# Table of elastic constant C13 and elastic constant C44 for crystals that contain phosphorus

This table collects the elastic constant C13 and elastic constant C44 of 14 crystals that contain phosphorus. The values come from PET-OMat-S+D3(BJ) calculations carried out in UPET.

| crystal | structure | C13 (GPa) | C44 (GPa) |
|---|---|---|---|
| In5AsP4 | I-4 | 49.27 | 40.3 |
| Al2GaP2N | P3m1 | 57.40 | 42.5 |
| Mg2PI | R-3m | 19.78 | 18.7 |
| InP | wurtzite | 32.87 | 26.3 |
| Al2BAsP2 | I-4m2 | 72.11 | 58.4 |
| Al3As2P | P6_3mc | 38.59 | 34.4 |
| CdP2 | I4_122 | 39.98 | 42.1 |
| AlInAsP | P3m1 | 36.71 | 27.1 |
| CaMg2BiP | P3m1 | 27.84 | 36.7 |
| CsCdP | P4/nmm | 15.10 | 13.9 |
| MgPbP2 | I-42d | 44.52 | 28.8 |
| Zn4P2IBr | P3m1 | 9.80 | 3.3 |
| Ga4Sb2AsP | P-4m2 | 42.47 | 44.0 |
| GaIn5As5P | P3m1 | 31.56 | 24.0 |

Of all entries, Al2BAsP2 has the highest elastic constant C13, at 72.11 GPa. Zn4P2IBr has the lowest, at 9.80 GPa. The elastic constant C44 and the elastic constant C13 broadly increase together across the table. CaMg2BiP and AlInAsP depart from this. CaMg2BiP has the higher elastic constant C44 (36.7 GPa against 27.1 GPa), yet its elastic constant C13 is lower (27.84 GPa against 36.71 GPa).